**Phosphorus-doped crystals: change in volume per atom and distance to the site's neighbours**

For 12 phosphorus-doped crystals, the change in volume per atom and distance to the site's neighbours were computed at the PBEsol level in GPAW and are listed here.

```
crystal     crystal structure                     defect  change in volume (%)  mean distance to neighbours (Å)
Ge4TeSe3                  R3m  P-doped, cell of 32 atoms                 −3.65                            2.635
Si5Ge6Sn                 Pmm2  P-doped, cell of 24 atoms                 −0.88                            2.450
TaC                 rock salt  P-doped, cell of 32 atoms                  2.91                            2.409
SiGe                     P3m1  P-doped, cell of 32 atoms                 −0.42                            2.382
GeSn3O8                  Pmmm  P-doped, cell of 24 atoms                  5.56                            2.395
SiGe7                    Amm2  P-doped, cell of 32 atoms                  0.40                            2.432
LiAsSe2                  C2/m  P-doped, cell of 32 atoms                 −0.47                            2.352
PbSe                rock salt  P-doped, cell of 32 atoms                 −1.28                            2.920
In4SnS8                   R3m  P-doped, cell of 26 atoms                  0.18                            2.604
Cu2ZnSnSe4              I-42m  P-doped, cell of 32 atoms                 −0.95                            2.312
Si3Ge4Sn                 P3m1  P-doped, cell of 32 atoms                 −0.39                            2.416
ZrHf2C3                 P-3m1  P-doped, cell of 24 atoms                  3.39                            2.452
```

The distance to the site's neighbours ranged from 2.312 Å for P-doped Cu2ZnSnSe4 to 2.920 Å for P-doped PbSe. In this table, the distance to the site's neighbours and the change in volume per atom showed no clear relation to each other.